**Volume per atom, band gap and density of crystals that contain oxygen**

The volume per atom, band gap and density given below for 7 crystals that contain oxygen were obtained from PBE0+SOC calculations performed with the unnamed plane-wave code. We note that the mean atomic mass follows from the composition and was not computed.

| crystal | structure | volume per atom (Å³) | mean atomic mass (u) | band gap (eV) | density (g/cm³) |
|---|---|---|---|---|---|
| ZrTiZn2O6 | R3 | 10.90 | 36.6 | 5.68 | 5.572 |
| HfTiZn2O6 | R3 | 10.85 | 45.3 | 5.64 | 6.936 |
| TiZn2SnO6 | R3 | 10.68 | 39.3 | 5.30 | 6.113 |
| TiZn2GeO6 | R3 | 9.81 | 34.7 | 5.20 | 5.875 |
| TiZn2PbO6 | R3 | 11.14 | 48.2 | 4.16 | 7.181 |
| LuAuO2 | P6_3/mmc | 15.75 | 101.0 | 3.94 | 10.645 |
| ScAuO2 | P6_3/mmc | 13.80 | 68.5 | 3.40 | 8.242 |

The mean atomic mass and the volume per atom are positively correlated in this set, in that a higher mean atomic mass usually goes together with a larger volume per atom. HfTiZn2O6 and ZrTiZn2O6 provide a counterexample. The mean atomic mass of HfTiZn2O6 is higher (45.3 u against 36.6 u), but the volume per atom of HfTiZn2O6 is smaller (10.85 Å³ against 10.90 Å³). The volume per atom rises steadily on going down the group in the series TiZn2GeO6 9.81 Å³, TiZn2SnO6 10.68 Å³, TiZn2PbO6 11.14 Å³. The calculations say nothing about whether all of these crystals can be made. Some of them have so far been described only on paper.